Exercise: comparing volume per atom, net spin moment per atom and formation energy across crystals of space group R-3c that contain carbon

The following table collects the volume per atom, net spin moment per atom and formation energy for 6 crystals of space group R-3c that contain carbon. Every entry comes from a calculation with PBE+U in VASP.

| crystal | volume per atom (Å³) | net moment per atom (μB) | formation energy (eV/atom) |
|---|---|---|---|
| CoCO3 | 9.64 | 0.00 | -1.678 |
| Eu6Mg5C | 34.14 | 3.68 | 0.075 |
| BaMnC2O6 | 13.49 | 0.50 | -2.353 |
| NiCO3 | 9.31 | 0.00 | -1.667 |
| BaFeC2O6 | 13.12 | 0.40 | -2.237 |
| MnCO3 | 10.74 | 0.00 | -2.014 |

In most rows, the net spin moment per atom is larger when the volume per atom is larger. This is a tendency rather than a strict rule. If we sort by volume per atom, Eu6Mg5C comes out on top with 34.14 Å³ and NiCO3 ends up last with 9.31 Å³.